# Table of volume per atom and elastic constant C44 for crystals that contain titanium

This table covers 12 crystals that contain titanium. Their volume per atom and elastic constant C44 were calculated with PET-OMat-S using UPET 0.3.1.

| crystal | structure | volume per atom (Å³) | C44 (GPa) |
|---|---|---|---|
| Ti3Pt3Si2Ge | P-62m | 15.441 | 82.4 |
| TiCo6Si3Sn3 | P3m1 | 13.929 | 61.4 |
| TiVMnCo | P4mm | 12.490 | 68.6 |
| TiCuAgW | P4mm | 15.561 | 64.8 |
| TiCoCu2Se4 | I-42m | 21.998 | 15.4 |
| TiAlCu | P3m1 | 14.903 | 34.2 |
| Ti2Al3 | R-3m | 16.630 | 6.4 |
| TiNbAl2Co4 | P-4m2 | 12.929 | 73.7 |
| Ti3Cu | Pm-3n | 15.548 | 50.0 |
| Sc5TiN6 | P-3m1 | 11.152 | 152.3 |
| Zr2TiTaN4 | P4/mmm | 11.211 | 94.9 |
| Ti2AlPt2P | R3m | 17.475 | 44.0 |

Crystals with a higher elastic constant C44 tend to have a smaller volume per atom. Compared with TiAlCu, TiCuAgW has a higher elastic constant C44, 64.8 GPa against 34.2 GPa. Even so, its volume per atom of 15.561 Å³ is larger than that of TiAlCu, 14.903 Å³.